For 16 crystals of space group P4/mmm I computed the maximum zone-centre phonon frequency without LO shift, Debye temperature and formation energy with SevenNet-0 in SevenNet, and the results are collected in the table below.

```
crystal     max. phonon at Γ, no LO shift (cm⁻¹)  elastic Debye temperature (K)  formation energy (eV/atom)
KGeI2Br                                     64.3                            156                     -0.9898
Pb2SbF                                      87.7                            136                     -0.7728
TiTaW2                                     201.5                            208                     -0.2075
NiAg                                       214.2                            298                      0.2600
CoCuMo2                                    214.5                            290                      0.0847
TaCo2Rh                                    223.8                            294                     -0.3165
TiCo6Mo                                    232.6                            366                     -0.1664
Al2RhIr                                    390.2                            277                     -1.0199
SrSnSO2                                    550.8                            428                     -1.6275
ZrNbV2N4                                   563.6                            436                     -1.0829
Ba2ZrRuO6                                  620.8                            458                     -2.5117
Sr2ScBiO6                                  642.4                            404                     -2.3800
ScAlN2                                     647.4                            900                     -1.4555
Ba2Sn3PbO9                                 682.5                            440                     -1.9496
BaNaTi2O6                                  690.0                            569                     -2.6927
KSrTi2O6                                   700.0                            610                     -2.7431
```

The Debye temperature spans from 136 K for Pb2SbF up to 900 K for ScAlN2. On the whole, a higher maximum zone-centre phonon frequency without LO shift goes along with a higher Debye temperature in this set. The trend breaks for Al2RhIr relative to NiAg, where a higher maximum zone-centre phonon frequency without LO shift (390.2 cm⁻¹ rather than 214.2 cm⁻¹) comes with a Debye temperature that is lower, namely 277 K rather than 298 K. Likewise, the maximum zone-centre phonon frequency without LO shift of Sr2ScBiO6 is higher than that of ZrNbV2N4 (642.4 cm⁻¹ compared with 563.6 cm⁻¹), although its Debye temperature (404 K) is lower than the 436 K found for ZrNbV2N4.